This entry holds the minimum direct gaps of 13 crystals that contain nitrogen, as calculated with LDA in VASP 6.6.1. The crystal structures had been relaxed with PBE+D3(BJ) before these calculations. The mean atomic mass is not a calculated result. It follows directly from the formula.

```
crystal,mean atomic mass (u),minimum direct gap (eV)
AlB5N6 (R32),13.8,3.670
AlB5N6 (P-62m),13.8,3.258
AlB5N6 (Amm2),13.8,2.734
AlB3N4 (P-6m2),14.4,2.335
AlB3N4 (Imm2),14.4,2.824
AlB3N4 (Pmm2),14.4,2.608
GaB3P2N2 (Imm2),24.0,1.754
Ga4N3Cl3 (Cm),42.7,1.967
Zr2TiSnN4Cl4 (Fmm2),45.6,1.245
TiBrN (Pmmn),47.3,0.493
BiSbN2F2 (C2/c),66.1,1.896
In2NCl (Pmn2_1),69.8,1.132
SiGePb2N4 (P3m1),71.4,1.458
```

There is a tendency for the mean atomic mass to go down as the minimum direct gap goes up, with some exceptions. For SiGePb2N4 and TiBrN the order is different: SiGePb2N4 has the larger minimum direct gap (1.458 eV versus 0.493 eV), while its mean atomic mass (71.4 u) is higher than that of TiBrN (47.3 u).

Taking the 6 crystals that contain aluminium separately, their mean minimum direct gap comes to 2.905 eV, while the others average 1.421 eV. The largest minimum direct gap in the table belongs to AlB5N6 (R32) (3.670 eV), the smallest to TiBrN (0.493 eV).